Computed transverse speed of sound, Fermi velocity and density of states near the Fermi level for a set of crystals of two elements

For 9 crystals of two elements, the transverse speed of sound, Fermi velocity and density of states near the Fermi level are given in the following table. The values were obtained from calculations with WC in SIESTA 5.4.2.

| crystal | structure | transverse speed of sound (km/s) | mean Fermi velocity (×10⁵ m/s) | DOS within 0.2 eV of the Fermi level (states/eV per atom) |
|---|---|---|---|---|
| Al3In | Cmmm | 1.89 | 11.62 | 0.399 |
| In3Pb | Cmmm | 0.68 | 11.17 | 0.423 |
| MgCu2 | P6/mmm | 2.65 | 10.52 | 0.330 |
| HgTe | rock salt | 1.52 | 7.92 | 0.531 |
| LiPd | R-3m | 2.23 | 7.49 | 0.319 |
| ZrAs | rock salt | 3.13 | 7.43 | 0.492 |
| HfRu | CsCl type | 2.75 | 7.03 | 0.235 |
| TiC | rock salt | 6.20 | 5.61 | 0.150 |
| VH2 | fluorite | 4.56 | 3.53 | 0.457 |

A higher Fermi velocity mostly goes with a lower transverse speed of sound in this table, but not in every case. Not all crystals follow the trend, as Al3In and In3Pb show. The Fermi velocity is higher for Al3In (11.62 ×10⁵ m/s versus 11.17 ×10⁵ m/s), but the transverse speed of sound of Al3In, 1.89 km/s, is higher than that of In3Pb, 0.68 km/s. For TiC, the transverse speed of sound is highest in the table, at 6.20 km/s. For In3Pb, it is lowest, at 0.68 km/s.